Calculated band gaps for crystals of space group Cm that contain oxygen

Values of band gaps for 6 crystals of space group Cm that contain oxygen are given below. They were computed with SIESTA 5.4.2 using WC. Structure relaxation was carried out with PBE prior to the calculations reported here. Mean atomic masses are obtained from the formulas and are independent of the calculations.

```
crystal         mean atomic mass (u)  band gap (eV)
Cs6Cr2O5                       75.50           0.00
Zn2Ga2CdGeO8                   41.66           0.58
Zn3Al2GaTl3O12                 53.57           0.63
Mg2ZnCdO4                      36.30           1.12
Zn3AlGa2Tl3O12                 55.60           0.47
Al3GaO6                        24.67           3.48
```

Band gap: maximum 3.48 eV for Al3GaO6, minimum 0.00 eV for Cs6Cr2O5. A larger band gap mostly goes with a lower mean atomic mass. Zn3Al2GaTl3O12 and Zn2Ga2CdGeO8 do not follow this tendency. The band gap of Zn3Al2GaTl3O12 is larger (0.63 eV vs. 0.58 eV), yet its mean atomic mass is higher than that of Zn2Ga2CdGeO8 (53.57 u vs. 41.66 u).

The data say nothing about whether the crystals can be prepared. Some of them are purely hypothetical.